Work function and density of states near the Fermi level for a set of films that contain tungsten

For 8 films that contain tungsten, work function and density of states near the Fermi level were calculated with PBEsol using VASP. The results are given below.

```
crystal          crystal structure                    film  work function (eV)  DOS within 0.2 eV of the Fermi level (states/eV per atom)
W2Ge3O10(001)                    –   7 Å, W at the surface                3.66                                                       0.28
TiWO4(001)                  P2_1/c                   7.4 Å                4.23                                                       0.40
WMoC(001)                 P2_12_12                  18.1 Å                4.42                                                       0.58
Hf3W3S2O10(010)                  –  10 Å, S at the surface                4.23                                                       0.58
TaWMo(110)                       –  9 Å, Ta at the surface                4.81                                                       0.75
Ta5RuW4(110)                     –  9 Å, Ru at the surface                4.80                                                       0.79
Ni4WMo(100)                   C2/m                  15.2 Å                5.20                                                       0.91
TaW(010)                      Cmm2                   6.9 Å                4.92                                                       0.94
```

The data show a tendency for work function to increase with density of states near the Fermi level: entries with a higher density of states near the Fermi level mostly have a larger work function. Ta5RuW4(110) and TaWMo(110) do not follow this tendency. Ta5RuW4(110) has the higher density of states near the Fermi level (0.79 states/eV per atom against 0.75 states/eV per atom), but its work function is smaller (4.80 eV against 4.81 eV). Averaged over the 3 entries that contain oxygen, the density of states near the Fermi level is 0.42 states/eV per atom, compared with 0.79 states/eV per atom for the rest. Of all entries, TaW(010) shows the highest density of states near the Fermi level (0.94 states/eV per atom) and W2Ge3O10(001) the lowest (0.28 states/eV per atom).